For 16 elemental crystals, Young's modulus, Poisson's ratio, longitudinal speed of sound and mean nearest-neighbour distance were calculated with PW91, using VASP 6.6.1. The table gives the results.

| crystal | structure | Young's modulus (GPa) | Poisson's ratio | longitudinal speed of sound (km/s) | mean nearest-neighbour distance (Å) |
|---|---|---|---|---|---|
| Ba | bcc | 14 | 0.2347 | 2.147 | 4.3317 |
| Au | fcc | 50 | 0.4402 | 3.006 | 2.9453 |
| Pt | fcc | 149 | 0.3991 | 3.929 | 2.8146 |
| Ta | bcc | 167 | 0.3585 | 4.124 | 2.8762 |
| Ge | P4_32_12 | 98 | 0.1849 | 4.389 | 2.5288 |
| Pd | fcc | 116 | 0.3861 | 4.420 | 2.7898 |
| Ge | diamond | 102 | 0.2143 | 4.804 | 2.5027 |
| Cu | fcc | 131 | 0.3418 | 4.818 | 2.5708 |
| W | bcc | 371 | 0.2955 | 5.121 | 2.7633 |
| Ir | fcc | 535 | 0.2415 | 5.388 | 2.7470 |
| Ni | fcc | 236 | 0.2994 | 5.958 | 2.4879 |
| Rh | fcc | 375 | 0.2560 | 6.129 | 2.7128 |
| Ru | fcc | 464 | 0.2476 | 6.775 | 2.6981 |
| Si | I4/mmm | 118 | 0.2574 | 8.170 | 2.3551 |
| Si | P6_3/mmc | 151 | 0.2167 | 8.676 | 2.3631 |
| Si | diamond | 153 | 0.2135 | 8.706 | 2.3680 |

4.3317 Å for Ba is the largest mean nearest-neighbour distance listed. The smallest is 2.3551 Å, for Si (I4/mmm). As a rule, where the longitudinal speed of sound is higher, the mean nearest-neighbour distance is smaller. W and Ge (P4_32_12) go against this. W has the higher longitudinal speed of sound (5.121 km/s against 4.389 km/s), yet its mean nearest-neighbour distance is larger: 2.7633 Å against 2.5288 Å.